## Zirconium-doped crystals that contain oxygen, calculated distance to the site's neighbours and change in volume per atom

We calculated distance to the site's neighbours and change in volume per atom for 10 zirconium-doped crystals that contain oxygen with SevenNet-0+D3(BJ), using SevenNet. The table gives the results.

```
crystal    crystal structure                      defect  mean distance to neighbours (Å)  change in volume (%)
K2TaNbO6                 R3m  Zr-doped, cell of 40 atoms                           2.1035                 1.832
HfTiPb2O6               Pmm2  Zr-doped, cell of 40 atoms                           2.1088                 0.674
BaSrTi2O6               Imm2  Zr-doped, cell of 40 atoms                           2.0876                 2.643
Hf2SiGeO8                I-4  Zr-doped, cell of 24 atoms                           2.2169                 0.667
YScTa2O8                  P2  Zr-doped, cell of 48 atoms                           2.1521                -0.070
HfNb3O6                  R-3  Zr-doped, cell of 40 atoms                           2.1202                 0.377
LiNbO3                   R3c  Zr-doped, cell of 40 atoms                           2.1099                 0.707
LuTa2InO8                 P2  Zr-doped, cell of 48 atoms                           2.1413                -0.274
LiTaO3                   R3c  Zr-doped, cell of 40 atoms                           2.1013                 0.931
SrSnO3                  Pnma  Zr-doped, cell of 40 atoms                           2.1034                 0.564
```

The distance to the site's neighbours and the change in volume per atom largely run against each other: a larger distance to the site's neighbours usually comes with a smaller change in volume per atom. Zr-doped LiNbO3 departs from this. Its distance to the site's neighbours is larger than that of Zr-doped SrSnO3 (2.1099 Å against 2.1034 Å), yet its change in volume per atom is larger (0.707 % against 0.564 %). Likewise, Zr-doped Hf2SiGeO8 combines a larger distance to the site's neighbours than Zr-doped HfNb3O6 (2.2169 Å versus 2.1202 Å) with a larger change in volume per atom (0.667 % versus 0.377 %).